### Calculated values of gap between filled and empty levels and substitution energy across selenium-doped crystals

The table that follows reports the gap between filled and empty levels and substitution energy of 15 selenium-doped crystals, each calculated with r2SCAN in VASP 6.6.1.

```json
[
  {"crystal": "CuInS2", "crystal structure": "I-42d", "defect": "Se-doped, cell of 32 atoms", "gap between filled and empty levels (eV)": 0.0, "substitution energy (eV)": 2.5},
  {"crystal": "InP", "crystal structure": "zinc blende", "defect": "Se-doped, cell of 32 atoms", "gap between filled and empty levels (eV)": 0.0, "substitution energy (eV)": 3.8},
  {"crystal": "SnS", "crystal structure": "Pnma", "defect": "Se-doped, cell of 32 atoms", "gap between filled and empty levels (eV)": 1.2, "substitution energy (eV)": 0.1},
  {"crystal": "TiO2", "crystal structure": "Pnma", "defect": "Se-doped, cell of 24 atoms", "gap between filled and empty levels (eV)": 1.7, "substitution energy (eV)": 5.0},
  {"crystal": "Cd2Si2As3P", "crystal structure": "C2", "defect": "Se-doped, cell of 32 atoms", "gap between filled and empty levels (eV)": 0.0, "substitution energy (eV)": 0.8},
  {"crystal": "Al4SbAs2P", "crystal structure": "P-42m", "defect": "Se-doped, cell of 64 atoms", "gap between filled and empty levels (eV)": 0.0, "substitution energy (eV)": 0.5},
  {"crystal": "V2O5", "crystal structure": "Pmmn", "defect": "Se-doped, cell of 28 atoms", "gap between filled and empty levels (eV)": 1.1, "substitution energy (eV)": 3.2},
  {"crystal": "ZnGa2O4", "crystal structure": "spinel", "defect": "Se-doped, cell of 28 atoms", "gap between filled and empty levels (eV)": 1.6, "substitution energy (eV)": 4.9},
  {"crystal": "Ag2GeS3", "crystal structure": "Cmc2_1", "defect": "Se-doped, cell of 48 atoms", "gap between filled and empty levels (eV)": 0.9, "substitution energy (eV)": 0.2},
  {"crystal": "ZnSnP2", "crystal structure": "I-42d", "defect": "Se-doped, cell of 40 atoms", "gap between filled and empty levels (eV)": 1.0, "substitution energy (eV)": 2.6},
  {"crystal": "Au2P3", "crystal structure": "C2/m", "defect": "Se-doped, cell of 30 atoms", "gap between filled and empty levels (eV)": 0.0, "substitution energy (eV)": 1.3},
  {"crystal": "InAs", "crystal structure": "zinc blende", "defect": "Se-doped, cell of 32 atoms", "gap between filled and empty levels (eV)": 0.0, "substitution energy (eV)": 3.2},
  {"crystal": "ZnSnAs2", "crystal structure": "I-42d", "defect": "Se-doped, cell of 32 atoms", "gap between filled and empty levels (eV)": 0.0, "substitution energy (eV)": 0.2},
  {"crystal": "Sn2TeS", "crystal structure": "R-3m", "defect": "Se-doped, cell of 28 atoms", "gap between filled and empty levels (eV)": 0.0, "substitution energy (eV)": -0.1},
  {"crystal": "ScIn3S6", "crystal structure": "R3", "defect": "Se-doped, cell of 30 atoms", "gap between filled and empty levels (eV)": 1.8, "substitution energy (eV)": 0.3}
]
```

The data give no clear sign that the gap between filled and empty levels depends on the substitution energy in this set. Of all the entries, Se-doped TiO2 reaches the highest substitution energy, 5.0 eV, whereas Se-doped Sn2TeS shows the lowest, -0.1 eV. All defects considered are neutral, with energies given for atoms exchanged with the pure elements.